**Crystals with the Heusler structure, elastic constant C44, lattice parameter a and bulk modulus from calculation**

For 12 crystals with the Heusler structure, elastic constant C44, lattice parameter a and bulk modulus were computed at the PET-OMAD-S level using UPET and are summarized in the table.

<table>
<tr><th>crystal</th><th>C44 (GPa)</th><th>a (Å)</th><th>bulk modulus (GPa)</th></tr>
<tr><td>AlGaNi2</td><td>101.56</td><td>5.734</td><td>155.6</td></tr>
<tr><td>TiAlNi2</td><td>98.22</td><td>5.828</td><td>163.9</td></tr>
<tr><td>LiAl2Pt</td><td>99.41</td><td>6.037</td><td>120.9</td></tr>
<tr><td>LiGa2Pt</td><td>65.65</td><td>6.085</td><td>111.1</td></tr>
<tr><td>MgNi2Sn</td><td>83.06</td><td>6.093</td><td>120.4</td></tr>
<tr><td>ScGaCu2</td><td>56.62</td><td>6.099</td><td>108.6</td></tr>
<tr><td>ZrZnCu2</td><td>48.18</td><td>6.123</td><td>127.3</td></tr>
<tr><td>TiTaRu2</td><td>86.78</td><td>6.192</td><td>231.4</td></tr>
<tr><td>ZrInNi2</td><td>73.13</td><td>6.231</td><td>143.9</td></tr>
<tr><td>MgAlAg2</td><td>54.51</td><td>6.434</td><td>84.6</td></tr>
<tr><td>ScGaAg2</td><td>46.55</td><td>6.493</td><td>94.9</td></tr>
<tr><td>Li2MgIn</td><td>39.89</td><td>6.640</td><td>32.0</td></tr>
</table>

The bulk modulus ranges from 32.0 GPa for Li2MgIn to 231.4 GPa for TiTaRu2. Crystals with a higher bulk modulus tend to have a higher elastic constant C44. ZrZnCu2 deviates from this trend: its bulk modulus (127.3 GPa) exceeds that of LiGa2Pt (111.1 GPa), yet its elastic constant C44 (48.18 GPa) is lower than that of LiGa2Pt (65.65 GPa).